# Calculated density of states near the Fermi level, minimum optical phonon frequency and maximum zone-centre phonon frequency without LO shift of crystals that contain hydrogen

We calculated the density of states near the Fermi level, minimum optical phonon frequency and maximum zone-centre phonon frequency without LO shift of 9 crystals that contain hydrogen with PBEsol, using the unnamed code. The values are collected below.

```
crystal,DOS within 0.2 eV of the Fermi level (states/eV per atom),min. optical phonon at Γ (cm⁻¹),"max. phonon at Γ, no LO shift (cm⁻¹)"
LaH2 (fluorite),0.32,838,962
ScVH2 (Pmmm),0.56,169,1481
ScCrH2 (Pmmm),0.43,166,1459
ThNi2H2 (P6/mmm),0.54,113,1071
NiH (P4_2/mmc),0.46,83,1587
ThPd2H2 (P6/mmm),0.44,57,1362
KPrH2 (P-3m1),1.94,55,748
KErH2 (P-3m1),1.68,-42,933
BaV2H2 (P-3m1),0.97,-244,1648
```

LaH2 has the highest minimum optical phonon frequency, at 838 cm⁻¹. BaV2H2 has the lowest, at -244 cm⁻¹. Sorting by density of states near the Fermi level roughly reverses the order by minimum optical phonon frequency: a higher density of states near the Fermi level mostly goes with a lower minimum optical phonon frequency. An exception appears with ScVH2, whose density of states near the Fermi level of 0.56 states/eV per atom exceeds that of ThPd2H2 (0.44 states/eV per atom). Its minimum optical phonon frequency, 169 cm⁻¹, is nevertheless higher than that of ThPd2H2, 57 cm⁻¹. Negative entries in the phonon table stand for imaginary frequencies. They show that the structure is not stable in this form.